## Calculated density of states near the Fermi level and mean nearest-neighbour distance for crystals that contain cadmium

Listed are 12 crystals that contain cadmium with their density of states near the Fermi level and mean nearest-neighbour distance, as calculated with PBEsol in VASP 6.6.1.

| crystal | DOS within 0.2 eV of the Fermi level (states/eV per atom) | mean nearest-neighbour distance (Å) |
|---|---|---|
| HfVCd (I4mm) | 1.0 | 2.8588 |
| LaCdCuAu (F-43m) | 0.9 | 3.0107 |
| Nb2Cd3Sb4 (P-43m) | 0.8 | 2.7206 |
| CaAlCd (P-62m) | 0.6 | 2.9394 |
| Sr2InCdHg4 (R-3m) | 0.4 | 3.1815 |
| Cd3Cu5 (Pmm2) | 0.3 | 2.6389 |
| LiCdAg2 (Heusler) | 0.3 | 2.8007 |
| Mg2CdCu (Heusler) | 0.3 | 2.8405 |
| CdPd5Se (P4/mmm) | 0.3 | 2.5933 |
| Zn2CdTeSe2 (Imm2) | 0.3 | 2.6711 |
| TiCdSeO2 (P4/mmm) | 0.2 | 2.2140 |
| Zn2CdO3 (I4/mmm) | 0.0 | 2.1039 |

Sr2InCdHg4 has the largest mean nearest-neighbour distance in the table, 3.1815 Å. The smallest mean nearest-neighbour distance, 2.1039 Å, belongs to Zn2CdO3. In most cases, the density of states near the Fermi level increases as the mean nearest-neighbour distance does.

An exception: the mean nearest-neighbour distance of Sr2InCdHg4 is larger than that of HfVCd (3.1815 Å against 2.8588 Å), whereas its density of states near the Fermi level is lower (0.4 states/eV per atom against 1.0 states/eV per atom). Similar mean nearest-neighbour distance does not mean similar density of states near the Fermi level: HfVCd and Mg2CdCu have 2.8588 Å and 2.8405 Å, but 1.0 states/eV per atom and 0.3 states/eV per atom.